## The minimum direct gaps of crystals of space group C2/m that contain sulfur

We calculate the minimum direct gaps of 7 crystals of space group C2/m that contain sulfur with mBJ, using VASP 6.6.1, and collect the values in the table below. The calculations start from crystal structures relaxed with r2SCAN. The mean atomic mass is given by the formula and is not a calculated result.

```
crystal	minimum direct gap (eV)	mean atomic mass (u)
ZnCd5S6	1.91	68.3
Cd8Se5S3	0.98	86.9
Sn2Pb3S5	0.58	101.9
Pb7SeS6	1.14	123.0
Pb2SeS	1.09	131.4
Pb8Se5S3	1.02	134.3
Pb3Se2S	1.05	135.3
```

In this table, the minimum direct gap does not follow the mean atomic mass in any clear way. The minimum direct gap ranges from 0.58 eV for Sn2Pb3S5 to 1.91 eV for ZnCd5S6.